Ionisation energy, band gap and electron affinity of single layers that contain oxygen

The table listed the ionisation energy, band gap and electron affinity of 13 single layers that contain oxygen, calculated with PBE in GPAW 26.7.0. Structural relaxation had been carried out earlier with a different method, PBEsol.

| crystal | ionisation energy (eV) | band gap (eV) | electron affinity (eV) |
|---|---|---|---|
| MgO | 4.76 | 3.2 | 1.6 |
| SnO | 5.26 | 3.1 | 2.2 |
| PdSeO3 | 5.26 | 1.2 | 4.1 |
| PbSO3 | 5.32 | 3.7 | 1.6 |
| GeO | 5.33 | 2.1 | 3.2 |
| GeSiO3 | 5.87 | 4.3 | 1.5 |
| WMoO4 | 6.50 | 1.2 | 5.3 |
| BePO3 | 6.57 | 3.2 | 3.4 |
| MoO2 | 6.65 | 1.0 | 5.7 |
| CdBiClO2 | 6.83 | 3.2 | 3.6 |
| SnSeO4 | 7.55 | 3.5 | 4.1 |
| NiCl2O8 | 7.78 | 1.7 | 6.1 |
| NiI2O8 | 7.83 | 1.0 | 6.9 |

A larger electron affinity mostly went together with a smaller band gap. Not every crystal followed this tendency. SnSeO4, with an electron affinity of 4.1 eV, had a larger electron affinity than SnO (2.2 eV), yet its band gap of 3.5 eV was larger than the 3.1 eV of SnO. The tendency did not hold for CdBiClO2 and GeO either. Of the two, CdBiClO2 had the larger electron affinity (3.6 eV, against 3.2 eV for GeO), and yet the band gap of CdBiClO2, 3.2 eV, was larger than the 2.1 eV of GeO.